The table below gives the volume per atom and Fermi velocity of 6 crystals that contain indium, calculated with revPBE in Quantum ESPRESSO.

```
crystal             volume per atom (Å³)  mean Fermi velocity (×10⁵ m/s)
InBi (P4/nmm)                       31.7                             6.4
In2Tl (P6/mmm)                      30.0                             9.7
InAg3 (Cu3Au type)                  19.8                            11.6
InBi (NiAs type)                    32.4                             7.7
Li2InPd (F-43m)                     16.9                             8.6
InPt3 (Cu3Au type)                  16.8                             3.8
```

Of all entries, InPt3 shows the lowest Fermi velocity, 3.8 ×10⁵ m/s, while InAg3 shows the highest, 11.6 ×10⁵ m/s. There is no clear connection between the volume per atom and the Fermi velocity of these crystals. The volume per atom of Li2InPd, 16.9 Å³, is close to the 16.8 Å³ of InPt3. Their values of the Fermi velocity are well apart, 8.6 ×10⁵ m/s and 3.8 ×10⁵ m/s.